Calculated band gaps for crystals of space group P-6m2 that contain sulfur

We calculate the band gaps of 7 crystals of space group P-6m2 that contain sulfur with PBE, running SIESTA, and collect the results in this table. The crystal structures come from an earlier relaxation with PBEsol. The formula alone fixes the mean atomic mass, so this column is not a calculated result.

| crystal | mean atomic mass (u) | band gap (eV) |
|---|---|---|
| Ta2SnPbS4 | 102 | 0.000 |
| LiNbS2 | 41 | 0.000 |
| LiScSeS | 41 | 0.785 |
| Pb6SeS5 | 124 | 1.283 |
| AlGaIn2S6 | 52 | 0.388 |
| LiScS2 | 29 | 0.949 |
| Ti2S2O | 35 | 0.000 |

Across these crystals, the band gap and the mean atomic mass do not relate in any obvious pattern. Whether all of these crystals can be made lies outside what these calculations show. Some are known only on paper.